A table of point defects in crystals that contain silicon with their change in volume per atom and distance to the site's neighbours

The following table gives the calculated change in volume per atom and distance to the site's neighbours for each of 18 point defects in crystals that contain silicon. All values were obtained with r2SCAN in the unnamed plane-wave code.

```
crystal	crystal structure	defect	change in volume (%)	mean distance to neighbours (Å)
Si2N2O	Cmc2_1	Co-doped, cell of 40 atoms	1.481	1.832
SiN2	Pa-3	Co-doped, cell of 48 atoms	0.374	1.920
CdSiP2	I-42d	25% B	-5.149	2.017
SiO2	I-42d	12.5% Bi	6.318	2.084
ZnHgSiS4	I-4	Ge-doped, cell of 56 atoms	0.322	2.220
Si14GeC	P-42m	As-doped, cell of 32 atoms	0.548	2.226
Si9Sn5	R3m	B-doped, cell of 42 atoms	-2.036	2.228
CeCu2SiGe	I4mm	25% Ni	-3.291	2.357
Si2Ge3Sn	Cm	P-doped, cell of 36 atoms	-0.837	2.384
Co2PdSi6	P-3m1	Cu-doped, cell of 36 atoms	-1.316	2.385
BaSi2	Pnma	Cu-doped, cell of 24 atoms	-1.000	2.452
TiFe4Si3	P4/mmm	Sb-doped, cell of 32 atoms	2.835	2.462
Y2AlSi2	Immm	Zn-doped, cell of 35 atoms	0.383	2.531
NiPdSi	P-62m	Cu-doped, cell of 27 atoms	0.283	2.543
NiPtSi2	Pmn2_1	25% Fe	-0.618	2.549
W2Mo3Si3	Ibam	Al-doped, cell of 32 atoms	0.562	2.589
Ta2W2Si7Ge	Cm	As-doped, cell of 48 atoms	0.020	2.683
Sc2AlSi2	P4/mbm	Cd-doped, cell of 30 atoms	1.130	2.687
```

The largest distance to the site's neighbours in the table belongs to Cd-doped Sc2AlSi2 (2.687 Å), the smallest to Co-doped Si2N2O (1.832 Å). No clear tendency links the distance to the site's neighbours with the change in volume per atom in this set of crystals.